### Crystals of space group P4/mmm: density of states near the Fermi level, Fermi velocity and volume per atom

Each row is one of 9 crystals of space group P4/mmm. The columns hold density of states near the Fermi level, Fermi velocity and volume per atom. The values come from PBEsol calculations run in VASP.

| crystal | DOS within 0.2 eV of the Fermi level (states/eV per atom) | mean Fermi velocity (×10⁵ m/s) | volume per atom (Å³) |
|---|---|---|---|
| CuAu3 | 0.266 | 10.108 | 15.6 |
| HfCrC2 | 0.567 | 3.134 | 10.5 |
| SrPdO2 | 0.519 | 2.546 | 13.8 |
| HgPbTeS | 0.353 | 6.634 | 26.9 |
| TlAuAs2 | 0.389 | 8.223 | 22.2 |
| InAg2Sb | 0.367 | 9.488 | 20.8 |
| ZrMoC2 | 0.416 | 6.362 | 11.3 |
| NbOF2 | 0.459 | 4.406 | 15.8 |
| TaRhIr2 | 0.397 | 6.019 | 14.5 |

The densities of states near the Fermi level mostly run against the Fermi velocities. A crystal with a higher Fermi velocity usually has a lower density of states near the Fermi level. HfCrC2 and SrPdO2 run against this tendency. The Fermi velocity of HfCrC2 is higher, at 3.134 ×10⁵ m/s against 2.546 ×10⁵ m/s. Yet its density of states near the Fermi level is higher, at 0.567 states/eV per atom against 0.519 states/eV per atom. The density of states near the Fermi level ranges from 0.266 states/eV per atom for CuAu3 to 0.567 states/eV per atom for HfCrC2.